Using r2SCAN in the unnamed code, the surface energy, density of states near the Fermi level and mean nearest-neighbour distance were calculated for 11 films with (010) faces, and these values make up the table below.

\begin{tabular}{lrrrrr}
\hline
crystal & crystal structure & film & surface energy (J/m²) & DOS within 0.2 eV of the Fermi level (states/eV per atom) & mean nearest-neighbour distance (Å) \\
\hline
BaCa5(010) & C2/m & 12.0 Å & 0.56 & 1.3 & 3.96 \\
TiW(010) & Cmmm & 11.3 Å & 2.60 & 1.3 & 2.69 \\
TaNb(010) & Cmmm & 18.5 Å & 2.39 & 1.3 & 2.82 \\
TiMo(010) & Cmmm & 21.0 Å & 2.34 & 1.1 & 2.66 \\
Al3CoRhRu(010) & Amm2 & 4.1 Å & 2.53 & 0.9 & 2.49 \\
CoNiGe2(010) & Pmn2\_1 & 10.7 Å & 2.39 & 0.7 & 2.33 \\
InSn(010) & Cmme & 4.6 Å & 0.42 & 0.6 & 3.10 \\
TiSi(010) & Pnma & 9.1 Å & 2.00 & 0.5 & 2.45 \\
PdSe2(010) & Pa-3 & 12.7 Å & 0.27 & 0.4 & 2.45 \\
Lu2AlGaB8(010) & Amm2 & 9.2 Å & 2.85 & 0.3 & 1.96 \\
ThReB4(010) & Cmmm & 14.3 Å & 2.36 & 0.3 & 2.03 \\
\hline
\end{tabular}

Crystals with a higher density of states near the Fermi level tend to have a larger mean nearest-neighbour distance as well, although this is a general tendency and not a strict rule. Not all crystals fit this pattern, as the case of TiMo(010) and InSn(010) shows: the density of states near the Fermi level of TiMo(010) is higher (1.1 states/eV per atom against 0.6 states/eV per atom), while its mean nearest-neighbour distance is smaller (2.66 Å against 3.10 Å).